## Change in volume per atom, distance to the site's neighbours and density of states near the Fermi level across point defects in crystals that contain vanadium

Below you'll find change in volume per atom, distance to the site's neighbours and density of states near the Fermi level for 9 point defects in crystals that contain vanadium. These are calculated values. I used the unnamed code with HSE06.

```
crystal  crystal structure                      defect  change in volume (%)  mean distance to neighbours (Å)  DOS within 0.4 eV of the Fermi level (states/eV per atom)
V3Ge                 Pm-3n                    8.33% Mo                  0.97                             2.76                                                      0.788
V5S4                  I4/m  Ni-doped, cell of 27 atoms                  0.31                             2.46                                                      0.349
V3Pt                 Pm-3n                    8.33% Hf                  3.88                             2.85                                                      0.678
VB2                 P6/mmm   N-doped, cell of 24 atoms                  0.71                             1.63                                                      0.363
VRh                 P4/mmm  Mo-doped, cell of 32 atoms                  0.79                             2.64                                                      0.705
TaV2           cubic Laves                      25% Sc                  3.73                             3.05                                                      0.994
V3Co                 Pm-3n  Pt-doped, cell of 32 atoms                  1.56                             2.63                                                      0.625
V3Si                 Pm-3n                    16.7% Cr                 -2.48                             2.69                                                      0.765
VPt3                I4/mmm                    6.67% Au                  0.96                             2.79                                                      0.583
```

The highest density of states near the Fermi level in the table belongs to TaV2 with 25% Sc (0.994 states/eV per atom). The lowest belongs to Ni-doped V5S4 (0.349 states/eV per atom). If you sort by density of states near the Fermi level, the distance to the site's neighbours mostly rises along with it. A higher density of states near the Fermi level tends to mean a larger distance to the site's neighbours. It doesn't hold for every pair. Mo-doped VRh has a density of states near the Fermi level of 0.705 states/eV per atom and VPt3 with 6.67% Au one of 0.583 states/eV per atom. Still, the distance to the site's neighbours of Mo-doped VRh (2.64 Å) is smaller than that of VPt3 with 6.67% Au (2.79 Å).